# Survey of gap between filled and empty levels, defect formation energy and maximum atomic spin moment across point defects in crystals that contain chlorine

This section reports calculated gap between filled and empty levels, defect formation energy and maximum atomic spin moment for 11 point defects in crystals that contain chlorine. All values come from r2SCAN calculations carried out in VASP 6.6.1.

| crystal | crystal structure | defect | gap between filled and empty levels (eV) | defect formation energy (eV) | max. spin moment of an atom (μB) |
|---|---|---|---|---|---|
| YClO | P4/nmm | Y vacancy, cell of 23 atoms | 0.210 | 14.1 | 0.54 |
| KCl | rock salt | K vacancy, cell of 31 atoms | 0.000 | 5.9 | 0.09 |
| BaCl2 | Pnma | Cl vacancy (3-fold site), cell of 23 atoms | 0.756 | 4.8 | 0.02 |
| K2PtCl4 | P4/mmm | K vacancy, cell of 27 atoms | 0.000 | 4.6 | 0.15 |
| CsKHCl | P4mm | Cs vacancy, cell of 31 atoms | 0.000 | 3.2 | 0.07 |
| Cs2PtCl3F3 | Fmm2 | Cl vacancy (site 2 of 2), cell of 35 atoms | 1.716 | 2.0 | 0.60 |
| AlCl3 | – | Cl vacancy, sheet, cell of 31 atoms | 1.825 | 1.8 | 0.09 |
| SbTeCl | – | Sb vacancy, sheet, cell of 35 atoms | 0.275 | 1.8 | 0.20 |
| CsCl | CsCl type | Cs vacancy, cell of 31 atoms | 0.000 | 0.9 | 0.05 |
| CaCl2 | Pnnm | Cl vacancy, cell of 23 atoms | 1.048 | 0.9 | 0.05 |
| AlCuCl4 | P-42c | Cu vacancy, cell of 23 atoms | 0.000 | 0.5 | 0.27 |

No clear relationship between the defect formation energy and the gap between filled and empty levels emerges from this table. Splitting the table, the 3 entries that contain potassium average 0.000 eV in gap between filled and empty levels, compared with 0.729 eV for the others.